Here the calculated mean nearest-neighbour distance and density are shown for 16 crystals that contain niobium. The values come from PET-OMat-S calculations carried out in UPET. The mean atomic mass follows from the formula of each crystal, so it is known before any calculation is run.

```json
[
  {"crystal": "NaNbS2 (P6_3/mmc)", "mean nearest-neighbour distance (Å)": 2.596, "mean atomic mass (u)": 45.00, "density (g/cm³)": 4.1},
  {"crystal": "LiNbO3 (R3c)", "mean nearest-neighbour distance (Å)": 1.937, "mean atomic mass (u)": 29.57, "density (g/cm³)": 4.4},
  {"crystal": "NbAl (Cmme)", "mean nearest-neighbour distance (Å)": 2.746, "mean atomic mass (u)": 59.94, "density (g/cm³)": 5.8},
  {"crystal": "NbAlSn2O6 (P4/mmm)", "mean nearest-neighbour distance (Å)": 2.086, "mean atomic mass (u)": 45.33, "density (g/cm³)": 6.1},
  {"crystal": "Ba2NbAlO6 (P4/mmm)", "mean nearest-neighbour distance (Å)": 2.164, "mean atomic mass (u)": 49.05, "density (g/cm³)": 6.1},
  {"crystal": "NbSiSnC (Cm)", "mean nearest-neighbour distance (Å)": 2.183, "mean atomic mass (u)": 62.93, "density (g/cm³)": 6.3},
  {"crystal": "Nb4VSe8 (P6_3/mmc)", "mean nearest-neighbour distance (Å)": 2.569, "mean atomic mass (u)": 81.10, "density (g/cm³)": 6.5},
  {"crystal": "TiNb2CrN4 (P2/m)", "mean nearest-neighbour distance (Å)": 2.122, "mean atomic mass (u)": 42.71, "density (g/cm³)": 7.0},
  {"crystal": "ZrNbC2 (R-3m)", "mean nearest-neighbour distance (Å)": 2.285, "mean atomic mass (u)": 52.04, "density (g/cm³)": 7.1},
  {"crystal": "TiNb3N4 (Imm2)", "mean nearest-neighbour distance (Å)": 2.211, "mean atomic mass (u)": 47.83, "density (g/cm³)": 7.3},
  {"crystal": "Nb3Ge (Pm-3n)", "mean nearest-neighbour distance (Å)": 2.662, "mean atomic mass (u)": 87.84, "density (g/cm³)": 8.4},
  {"crystal": "NbNi3 (I4/mmm)", "mean nearest-neighbour distance (Å)": 2.574, "mean atomic mass (u)": 67.25, "density (g/cm³)": 9.0},
  {"crystal": "NbCo2 (P6_3/mmc)", "mean nearest-neighbour distance (Å)": 2.499, "mean atomic mass (u)": 70.26, "density (g/cm³)": 9.2},
  {"crystal": "NbPtSi2 (P4/mmm)", "mean nearest-neighbour distance (Å)": 2.681, "mean atomic mass (u)": 86.04, "density (g/cm³)": 9.6},
  {"crystal": "HfNbC2 (C2/c)", "mean nearest-neighbour distance (Å)": 2.275, "mean atomic mass (u)": 73.85, "density (g/cm³)": 10.3},
  {"crystal": "Ta2Nb (P-3m1)", "mean nearest-neighbour distance (Å)": 2.845, "mean atomic mass (u)": 151.60, "density (g/cm³)": 13.8}
]
```

In this table, a higher density mostly goes along with a higher mean atomic mass. NbAl and TiNb2CrN4 are one counterexample. The density of TiNb2CrN4 (7.0 g/cm³) is higher than that of NbAl (5.8 g/cm³), but the mean atomic mass of TiNb2CrN4 (42.71 u) is lower than that of NbAl (59.94 u). Comparing NbAl with TiNb2CrN4, the heavier atoms alone would suggest a higher density for NbAl. Its atoms, however, take up more room, at 17.210 Å³ per atom compared with 10.100 Å³. As density equals mean atomic mass over volume per atom, this makes NbAl the less dense crystal. TiNb3N4 and NbSiSnC also depart from the tendency: the density is higher for TiNb3N4 (7.3 g/cm³) than for NbSiSnC (6.3 g/cm³), whereas the mean atomic mass is lower for TiNb3N4 (47.83 u) than for NbSiSnC (62.93 u). Although the atoms of NbSiSnC are heavier, it is the less dense of the two, because they take up more room: the volume per atom is 16.605 Å³ against 10.808 Å³ for TiNb3N4. Density is the mean atomic mass divided by the volume per atom, so this larger volume accounts for the result. If only the 3 crystals that contain oxygen are considered, the mean density is 5.5 g/cm³. The remaining crystals give a mean of 8.0 g/cm³. The highest density in the table belongs to Ta2Nb (13.8 g/cm³), and the lowest to NaNbS2 (4.1 g/cm³).